We calculated the band gaps of 11 crystals of four elements with HSE03, using VASP, and the results are given below. Before these calculations, the crystal structures were relaxed with PBE. The mean atomic mass was not a calculated result but followed from the formula.

\begin{tabular}{lrrr}
\hline
crystal & structure & band gap (eV) & mean atomic mass (u) \\
\hline
AlGa3Sb2P2 & Amm2 & 0.689 & 67.70 \\
Mg2Cd2SeS3 & Cmmm & 0.754 & 56.07 \\
YScInN3 & P3m1 & 2.036 & 48.45 \\
Sc2Al3GaN6 & C2/m & 2.798 & 27.05 \\
BaCaTi2O6 & P4/mmm & 2.900 & 36.91 \\
HfTiPb2O6 & I4mm & 3.543 & 73.68 \\
Ta4AgBiO12 & P-1 & 3.672 & 68.48 \\
Sr2HfTiO6 & I4/m & 3.920 & 49.76 \\
BaSrZr2O6 & Pmm2 & 4.434 & 50.34 \\
La2YScO6 & Pm & 4.595 & 50.77 \\
Li12IBr2Cl9 & C2/m & 5.391 & 28.71 \\
\hline
\end{tabular}

Across the table, the band gap gave no clear indication of the mean atomic mass. For band gap, the extremes were Li12IBr2Cl9 at 5.391 eV and AlGa3Sb2P2 at 0.689 eV. Averaged over the 6 crystals that contain oxygen, the band gap was 3.844 eV, compared with 2.334 eV for the others. Some of these crystals exist only on paper, and the calculations did not show whether all of them can be made.